Below you will find 15 crystals of space group P6_3/mmc. Their volume per atom and maximum atomic spin moment were calculated with PBE, and VASP was the program used.

| crystal | volume per atom (Å³) | max. spin moment of an atom (μB) |
|---|---|---|
| CsCuCl3 | 28.19 | 0.53 |
| Ba2Mn2Sb2O | 27.99 | 4.14 |
| Sr2In3Co | 26.17 | 1.18 |
| PrCdAu | 24.36 | 2.10 |
| BaMnS3 | 22.45 | 2.80 |
| LaCoAs | 20.61 | 0.49 |
| V2Pd3Sb4 | 19.66 | 0.73 |
| EuCuP | 19.46 | 6.54 |
| Sc2V3Sn | 18.13 | 0.00 |
| Zr2Mn3Ga | 14.86 | 0.00 |
| Hf2Fe3Ge | 14.51 | 1.66 |
| Mn3Al9Si | 14.24 | 0.00 |
| Y3Fe6NiB2 | 13.68 | 1.82 |
| Zn5Al2Co6 | 13.03 | 1.28 |
| TiNbCo6 | 11.98 | 0.94 |

Looking down the column, CsCuCl3 has the largest volume per atom in the table (28.19 Å³), while TiNbCo6 has the smallest (11.98 Å³). It is worth checking whether volume per atom and maximum atomic spin moment are related. For these crystals, no clear link can be seen. Two crystals, V2Pd3Sb4 and EuCuP, have nearly equal volume per atom (19.66 Å³, 19.46 Å³). Their maximum atomic spin moment, on the other hand, is clearly different: 0.73 μB compared with 6.54 μB.